Below you'll find density and minimum optical phonon frequency of 10 crystals that contain germanium, as calculated with SevenNet-l3i5 in SevenNet 0.13.0.

| crystal | density (g/cm³) | min. optical phonon at Γ (cm⁻¹) |
|---|---|---|
| BaSrGe2S6 (P-6m2) | 4.0 | −69.36 |
| SiGePbO6 (P2) | 4.1 | −108.51 |
| GaGeSbS4 (I-4m2) | 4.2 | −187.69 |
| Ge6Se5S (P2/m) | 5.3 | −105.56 |
| Ge4Sn5C (R3m) | 5.6 | 26.18 |
| ScNbSiGe (Pmc2_1) | 5.8 | 113.28 |
| SiGe5N8 (R-3m) | 6.0 | 126.77 |
| LaTaGe2O8 (I-4m2) | 6.3 | 73.07 |
| NiRuSiGe (P2_1) | 8.3 | 102.22 |
| IrOsGe (P4/nmm) | 16.4 | 42.34 |

The highest minimum optical phonon frequency in the table belongs to SiGe5N8 at 126.77 cm⁻¹, and the lowest to GaGeSbS4 at −187.69 cm⁻¹. Crystals with a higher density mostly have a higher minimum optical phonon frequency as well, though not in every case. Compare IrOsGe with ScNbSiGe: IrOsGe has the higher density, 16.4 g/cm³ against 5.8 g/cm³, while its minimum optical phonon frequency of 42.34 cm⁻¹ is lower than the 113.28 cm⁻¹ of ScNbSiGe. Mean minimum optical phonon frequency: −120.87 cm⁻¹ for the 3 crystals that contain sulfur, 53.62 cm⁻¹ for all the others.

One thing to check in the table is the sign of the phonon frequencies. A negative frequency here is really an imaginary one, which indicates that the structure is not stable in this form.